Crystals of space group Cm that contain phosphorus and their density and volume per atom

The table lists the density and volume per atom of 10 crystals of space group Cm that contain phosphorus, as calculated with PBEsol in VASP. The column of mean atomic mass is taken from the formulae and does not depend on the calculations.

| crystal | density (g/cm³) | volume per atom (Å³) | mean atomic mass (u) |
|---|---|---|---|
| Ga4Sb3P | 5.33 | 26.281 | 84 |
| GaIn3As2P2 | 5.12 | 25.361 | 78 |
| Ga5SbAs2P2 | 5.01 | 22.614 | 68 |
| MoAsP | 7.23 | 15.460 | 67 |
| AlGa2P2N | 4.01 | 16.741 | 40 |
| AlGa5PN5 | 5.29 | 12.467 | 40 |
| Al3Ga3PN5 | 4.42 | 12.255 | 33 |
| Al5GaP3N3 | 3.17 | 14.805 | 28 |
| Al2B2PN3 | 2.88 | 10.725 | 19 |
| AlB6P3N4 | 3.31 | 8.626 | 17 |

- Crystals with a higher density tend to have a higher mean atomic mass as well.
- One departure is seen for MoAsP, whose density of 7.23 g/cm³ is higher than the 5.12 g/cm³ of GaIn3As2P2, while its mean atomic mass of 67 u is lower than the 78 u of GaIn3As2P2.
- GaIn3As2P2 has the heavier atoms, yet it is less dense than MoAsP. The reason is the volume per atom, which is 25.361 Å³ for GaIn3As2P2 and 15.460 Å³ for MoAsP.
- The mean density is 3.85 g/cm³ among the 6 crystals that contain aluminium and 5.67 g/cm³ among the others.
- The highest density in the table is found for MoAsP (7.23 g/cm³), the lowest for Al2B2PN3 (2.88 g/cm³).

Some of these crystals exist only on paper, and calculations of this kind do not reveal whether all of them can be made.